# Calculated band gap, density and mean nearest-neighbour distance of crystals of four elements

For 11 crystals of four elements we calculated the band gap, density and mean nearest-neighbour distance with PBE, using CP2K 2026.2, and collected the results in the table below.

| crystal | structure | band gap (eV) | density (g/cm³) | mean nearest-neighbour distance (Å) |
|---|---|---|---|---|
| Al5Ga3As7P | Cm | 1.197 | 3.993 | 2.461 |
| Zn6TeSe3S2 | C2 | 1.120 | 4.842 | 2.427 |
| TiRu2WO8 | P2/m | 0.000 | 7.104 | 1.950 |
| Sc2GeSe2S2 | Imm2 | 0.591 | 4.054 | 2.572 |
| NiPdPt2Si4 | Pm | 0.000 | 9.504 | 2.396 |
| SiGe2SnN4 | I-4 | 0.000 | 4.992 | 1.960 |
| CaTiSeO2 | Amm2 | 1.739 | 3.935 | 2.159 |
| LaNbSn2O6 | P4/mmm | 0.000 | 5.650 | 2.270 |
| WSiGe2O8 | P3 | 3.400 | 3.253 | 1.719 |
| SrZnSn2O6 | P4/mmm | 0.176 | 5.891 | 2.205 |
| Ni3PtSi3Ge | Pm | 0.000 | 8.135 | 2.345 |

The 3 crystals that contain tin have a mean band gap of 0.059 eV. The others have a mean of 1.006 eV. Across the table, a larger band gap tends to go with a lower density. SrZnSn2O6 and SiGe2SnN4 are an example where the tendency fails: the band gap of SrZnSn2O6 is larger (0.176 eV against 0.000 eV), and still its density, 5.891 g/cm³, is higher than the 4.992 g/cm³ found for SiGe2SnN4. Band gaps calculated with PBE are usually smaller than measured ones.